What we had here were 10 films that contain cadmium, and for each of them we calculated the minimum direct gap and ionisation energy with r2SCAN, using the unnamed code. All the crystal structures had been relaxed beforehand with PBEsol, and those were the structures the calculations used.

```
crystal,crystal structure,film,minimum direct gap (eV),ionisation energy (eV)
Ca3CdO4(110),P4/mmm,7.1 Å,2.7,4.3
Cd2H2BrClO2(11-20),P3m1,9.2 Å,3.3,7.1
Zn2CdHgS4(11-20),P3m1,9.8 Å,2.0,6.0
CdTiO3(10-11),R-3,17.3 Å,3.4,6.4
CdSe(10-10),wurtzite,7.4 Å,1.8,5.9
ZnBe2CdTe3Se(010),Cm,4.1 Å,3.1,5.8
RbCd4As3(11-20),R-3m,4.5 Å,1.3,4.2
MgZn2CdS4(11-20),P3m1,5.9 Å,3.0,6.3
Zn2Cd2TeS3(11-20),P3m1,10.1 Å,1.6,5.4
SrCaCd4Sb4(010),C2/m,7.0 Å,0.7,4.2
```

CdTiO3(10-11) stood out with the largest minimum direct gap of the set, 3.4 eV, and SrCaCd4Sb4(010) with the smallest minimum direct gap, 0.7 eV. We saw ionisation energy follow minimum direct gap in the main, so that a larger minimum direct gap usually went with a higher ionisation energy.

Ca3CdO4(110) and CdSe(10-10) were among the cases that broke the trend. With 2.7 eV, Ca3CdO4(110) had a minimum direct gap that was larger than the 1.8 eV of CdSe(10-10), and still its ionisation energy of 4.3 eV was lower than the 5.9 eV of CdSe(10-10). We grouped together the 3 crystals that contain oxygen. Their minimum direct gap averaged 3.1 eV, while the other crystals averaged 1.9 eV.